Results for crystals of space group R-3m: densities

We calculated densities for 17 crystals of space group R-3m with PBE in the unnamed code, and the results are collected in the table below. The mean atomic mass in the table is not a calculated result. It follows directly from the formula.

| crystal | density (g/cm³) | mean atomic mass (u) |
|---|---|---|
| NaH | 1.4 | 12.0 |
| Ca | 1.6 | 40.1 |
| TaAlCl6 | 2.3 | 52.6 |
| Ca2F3 | 2.4 | 27.4 |
| B4N3 | 2.9 | 12.2 |
| B2P3 | 3.0 | 22.9 |
| Mg2PtB6 | 4.2 | 34.3 |
| GaIn2P3 | 4.7 | 65.4 |
| SbSe5 | 4.9 | 86.1 |
| Mg2Zn3O5 | 5.4 | 32.5 |
| Nb2SnTe3 | 6.0 | 114.6 |
| Zn | 7.0 | 65.4 |
| LuAgTe2 | 7.8 | 134.5 |
| HfWSi3 | 7.8 | 89.3 |
| CdMo2 | 9.2 | 101.4 |
| Ta2Si2O | 10.0 | 86.8 |
| LiOs | 11.9 | 98.6 |

The highest density in the table belongs to LiOs, at 11.9 g/cm³, and the lowest to NaH, at 1.4 g/cm³. In most cases a higher density goes along with a higher mean atomic mass. B2P3 and Ca are a case where it does not hold. B2P3 has 3.0 g/cm³ for density and Ca has 1.6 g/cm³, yet the mean atomic mass of B2P3 is lower, at 22.9 u against 40.1 u. Ca has the heavier atoms, yet it is the less dense of the two. The reason is that its atoms take up more room, 42.2 Å³ per atom against 12.9 Å³ for B2P3.